## How sulfur vacancies differ in gap between filled and empty levels and defect formation energy

The table below lists the gap between filled and empty levels and defect formation energy of 12 sulfur vacancies, all calculated with LDA in SIESTA.

| crystal | crystal structure | defect | gap between filled and empty levels (eV) | defect formation energy (eV) |
|---|---|---|---|---|
| Mo2TeSeS2 | P3m1 | S vacancy (site 2 of 2), cell of 23 atoms | 0.00 | 4.041 |
| ZrSn3S8 | C2/m | S vacancy (site 1 of 4), cell of 23 atoms | 0.00 | 1.954 |
| Mo2SeS3 | P3m1 | S vacancy (site 2 of 3), cell of 23 atoms | 0.07 | 3.678 |
| Cd5Te2SeS2 | R3m | S vacancy (site 1 of 2), cell of 29 atoms | 0.26 | 3.331 |
| WS2 | P6_3/mmc | S vacancy, cell of 23 atoms | 0.29 | 3.706 |
| WSeS | Pm | S vacancy (site 1 of 4), cell of 23 atoms | 0.31 | 4.069 |
| In4Se3S | P3m1 | S vacancy, cell of 31 atoms | 0.44 | 2.754 |
| In2SeS | – | S vacancy, sheet, cell of 35 atoms | 0.96 | 2.617 |
| AlGa2InS6 | R3 | S vacancy (site 2 of 2), cell of 29 atoms | 1.00 | 2.537 |
| Zn4SeS3 | P3m1 | S vacancy (site 1 of 3), cell of 31 atoms | 1.07 | 4.703 |
| MgCd2S3 | P3m1 | S vacancy (next to 1 Cd and 3 Mg), cell of 23 atoms | 1.73 | 3.871 |
| CdZnS2 | R3m | S vacancy (next to 1 Cd and 3 Zn), cell of 27 atoms | 1.94 | 3.788 |

Set side by side, the defect formation energies and gaps between filled and empty levels in the table do not follow each other in any obvious way. On average, the defect formation energy comes to 2.636 eV for the 3 crystals that contain indium, and to 3.682 eV for the rest. The S vacancy in Zn4SeS3 tops the list for defect formation energy with 4.703 eV, while the S vacancy in ZrSn3S8 comes last with 1.954 eV.

The defects are taken as neutral, with energies for atoms exchanged with the pure elements.